Calculated densities of states near the Fermi level for crystals of space group R-3

This page collects calculated densities of states near the Fermi level for 6 crystals of space group R-3. The calculations used rSCAN in VASP. The crystal structures were relaxed beforehand with PBE. The column for mean atomic mass comes from the formula alone.

```
crystal	DOS within 0.2 eV of the Fermi level (states/eV per atom)	mean atomic mass (u)
Li2ReMoO6	0.44	39
Na2ReMoO6	0.27	42
La2AlNiO6	0.29	46
Cu2ReMoO6	0.55	51
Ag2ReMoO6	0.29	59
Ba2LaIrO6	0.33	70
```

In these crystals, mean atomic mass and density of states near the Fermi level do not appear to be related in any clear way. Of all entries, Cu2ReMoO6 has the highest density of states near the Fermi level, 0.55 states/eV per atom. Na2ReMoO6 has the lowest one, 0.27 states/eV per atom.